## Overview of sheets that contain chlorine with calculated energy above the bulk and effective electron mass

The values in this table come from r2SCAN+D3(BJ) calculations in VASP 6.6.1 and cover the energy above the bulk and effective electron mass of 7 sheets that contain chlorine.

\begin{tabular}{lrrr}
\hline
crystal & form & energy above the bulk (J/m²) & electron mass (mₑ) \\
\hline
CdCl2 & 5 layers & 0.21 & 0.38 \\
MgCl2 & single layer & 0.20 & 0.41 \\
BiTeCl & 3 layers & 0.34 & 0.19 \\
Cd2I3Cl & single layer & 0.17 & 0.46 \\
AlCl3 & 3 layers & 0.20 & 1.10 \\
MgCd2Cl6 & 3 layers & 0.20 & 0.42 \\
GaTeCl & 3 layers & 0.25 & 0.31 \\
\hline
\end{tabular}

Where the effective electron mass is larger, the energy above the bulk is mostly lower. AlCl3 departs from this tendency: its effective electron mass is larger than that of Cd2I3Cl (1.10 mₑ against 0.46 mₑ), yet its energy above the bulk is higher (0.20 J/m² against 0.17 J/m²). The highest energy above the bulk belongs to BiTeCl (0.34 J/m²), the lowest to Cd2I3Cl (0.17 J/m²).